Results for crystals that contain aluminium, volume per atom, minimum direct gap, formation energy and density

The table below lists the volume per atom, minimum direct gap, formation energy and density of 10 crystals that contain aluminium, all calculated with r2SCAN in VASP 6.6.1.

| crystal | structure | volume per atom (Å³) | minimum direct gap (eV) | formation energy (eV/atom) | density (g/cm³) |
|---|---|---|---|---|---|
| AlIn3Sb2As2 | C2 | 30.11 | 0.49 | -0.3347 | 5.27 |
| TiMnAlPt | F-43m | 13.61 | 0.68 | -0.7231 | 9.91 |
| Al4PN3 | Cm | 12.56 | 0.90 | -1.1504 | 2.99 |
| Al2PN | Pmc2_1 | 14.71 | 1.16 | -1.0072 | 2.79 |
| Al2SbAs | Pmm2 | 26.04 | 1.29 | -0.4073 | 4.00 |
| AlGeP | P3m1 | 21.33 | 1.42 | -0.4344 | 3.39 |
| LiHfAlPd | F-43m | 15.52 | 1.56 | -0.6548 | 8.53 |
| YAl2N3 | P2_1/m | 10.77 | 1.98 | -1.4508 | 4.75 |
| ScAl2GaS6 | R3 | 18.43 | 2.04 | -1.2744 | 3.25 |
| LuHfAlO5 | Amm2 | 12.97 | 4.11 | -3.5612 | 7.37 |

Comparing the formation energy with the density row by row, no consistent pattern shows up. Splitting the table, the 3 crystals that contain phosphorus come to a mean density of 3.06 g/cm³, and the others to 6.15 g/cm³. The density spans from 2.79 g/cm³ for Al2PN up to 9.91 g/cm³ for TiMnAlPt.